## Longitudinal speed of sound, mean nearest-neighbour distance, Young's modulus and transverse speed of sound in crystals that contain nickel

Calculated with PET-OMat-S in UPET 0.3.1: longitudinal speed of sound, mean nearest-neighbour distance, Young's modulus and transverse speed of sound of 14 crystals that contain nickel.

```
crystal,structure,longitudinal speed of sound (km/s),mean nearest-neighbour distance (Å),Young's modulus (GPa),transverse speed of sound (km/s)
Ti4Ni3PtSi4,P-43m,6.652,2.4354,222,3.77
MnFe2Ni8Pd,P4mm,5.418,2.5053,222,3.16
CoNi2Cu,P4mm,5.668,2.4681,209,2.97
Fe2Ni2Ru,I4mm,5.553,2.5245,214,2.97
ZrNiH2,Cmmm,5.477,1.9843,138,2.71
Al2Ni2Cu3,R3m,5.379,2.4893,134,2.69
LuNiSb,half-Heusler,4.453,2.7088,166,2.65
Ni2CuIr3,P3m1,4.879,2.5814,269,2.53
HfNiSi2,P4/mmm,4.925,2.7079,143,2.52
CoNi2Pt2,Imm2,4.647,2.4798,219,2.39
NiPd,Pmmn,4.925,2.5475,150,2.30
LuAlNiRe,F-43m,3.979,2.7460,111,1.88
Mg2ZnCd2Ni,F222,3.873,2.6718,56,1.87
NiPd3Si8,Pm-3m,5.167,2.4085,32,1.44
```

Of all entries, LuAlNiRe shows the largest mean nearest-neighbour distance (2.7460 Å) and ZrNiH2 the smallest (1.9843 Å). As a rule, where the mean nearest-neighbour distance is larger, the longitudinal speed of sound is lower. Against the trend, Fe2Ni2Ru has a larger mean nearest-neighbour distance than NiPd3Si8, 2.5245 Å against 2.4085 Å, and a longitudinal speed of sound that is higher, 5.553 km/s against 5.167 km/s. The same break shows for HfNiSi2 against CoNi2Pt2. With the larger mean nearest-neighbour distance, 2.7079 Å against 2.4798 Å, HfNiSi2 still has a longitudinal speed of sound that is higher, 4.925 km/s against 4.647 km/s. Similar mean nearest-neighbour distance does not mean similar longitudinal speed of sound. For Ti4Ni3PtSi4 and NiPd3Si8, the mean nearest-neighbour distance is 2.4354 Å and 2.4085 Å, the longitudinal speed of sound 6.652 km/s and 5.167 km/s.